### Table of mean nearest-neighbour distance and band gap for films that contain selenium

This table covers 16 films that contain selenium. Listed are mean nearest-neighbour distance and band gap, calculated at the PBE level with VASP 6.6.1.

```
crystal              crystal structure                    film  mean nearest-neighbour distance (Å)  band gap (eV)
Fe3Sb3Se4O8(110)                     –  7 Å, Se at the surface                                 2.05            0.0
CuBiSeO(100)                    P4/nmm                   4.0 Å                                 2.25            0.4
GaCuSeS(010)                        Cc                  11.7 Å                                 2.31            1.0
MgZn3SeS3(11-20)                   R3m                   7.9 Å                                 2.33            2.5
ZrSeS(110)                        Imma                   5.3 Å                                 2.48            1.1
PtTeSe(11-20)                     P3m1                   7.8 Å                                 2.54            0.0
Zn2Cd3TeSe4(010)                    Cm                   6.5 Å                                 2.54            1.6
Mg4TeSe3(11-20)                    R3m                   8.7 Å                                 2.57            2.3
Zn3Cd2Te3Se2(11-20)                R3m                   8.7 Å                                 2.58            1.5
Cd3TeSeS(010)                     Imm2                  11.1 Å                                 2.63            1.1
CdSe(110)                  zinc blende                   6.6 Å                                 2.63            1.5
CrSe(10-10)                  NiAs type                  13.1 Å                                 2.64            0.0
BiSb3Te3Se3(010)                    Cm                   4.2 Å                                 2.68            1.5
CdPbTeSe(11-20)                    R3m                   8.7 Å                                 2.70            1.7
TlSe(101)                       I4/mcm                  10.8 Å                                 2.79            0.7
NaBiSe2(001)                     Fd-3m                   9.1 Å                                 2.90            1.3
```

- Cd3TeSeS(010) and CrSe(10-10) have nearly the same mean nearest-neighbour distance, 2.63 Å and 2.64 Å, but clearly different band gap: 1.1 eV against 0.0 eV.
- Knowing mean nearest-neighbour distance gives no clear indication of band gap for these crystals.
- Mean band gap is 1.9 eV for the 3 crystals that contain zinc and 1.0 eV for the rest.